This table covers 16 crystals of space group C2/m. For each crystal it gives Debye temperature and shear modulus. The values come from MACE-MPA-0 calculations run in MACE.

| crystal | elastic Debye temperature (K) | shear modulus (GPa) |
|---|---|---|
| Zr5WN6 | 525 | 108.8 |
| SrCa2Te3 | 229 | 22.5 |
| Mg4Ni3 | 327 | 24.5 |
| Sc3HfAl2Ga2 | 383 | 53.3 |
| Ta2VMoC4 | 623 | 186.5 |
| ZrTi2N3 | 688 | 124.3 |
| YAl4N5 | 734 | 101.0 |
| Fe3CoNi8 | 509 | 101.1 |
| MnFeS2O8 | 422 | 29.0 |
| Ca2PtRhO6 | 453 | 64.4 |
| Zr2HfVS8 | 267 | 21.3 |
| Ba2PbBiO6 | 265 | 31.9 |
| Ge5Se3S2 | 300 | 32.3 |
| CoRu | 495 | 128.0 |
| ZrHfTi4N6 | 646 | 131.0 |
| MgS2 | 366 | 21.3 |

For YAl4N5 the shear modulus is 101.0 GPa, and for Fe3CoNi8 it is 101.1 GPa. These are close. The Debye temperature is 734 K and 509 K, which is a clear difference. In this table, a higher shear modulus tends to go with a higher Debye temperature. The tendency has exceptions. Ba2PbBiO6 and MgS2 are an example of an exception. Although the shear modulus of Ba2PbBiO6 is higher, at 31.9 GPa against 21.3 GPa, its Debye temperature is lower, at 265 K against 366 K. A further exception concerns CoRu and YAl4N5. Of the two, CoRu has the higher shear modulus: 128.0 GPa compared with 101.0 GPa. Yet the Debye temperature of CoRu is lower than that of YAl4N5: 495 K compared with 734 K. The mean shear modulus is 26.0 GPa for the 4 crystals that contain sulfur and 89.8 GPa for all others.

Some of the crystals listed exist only on paper. These calculations cannot show whether all of them can be made.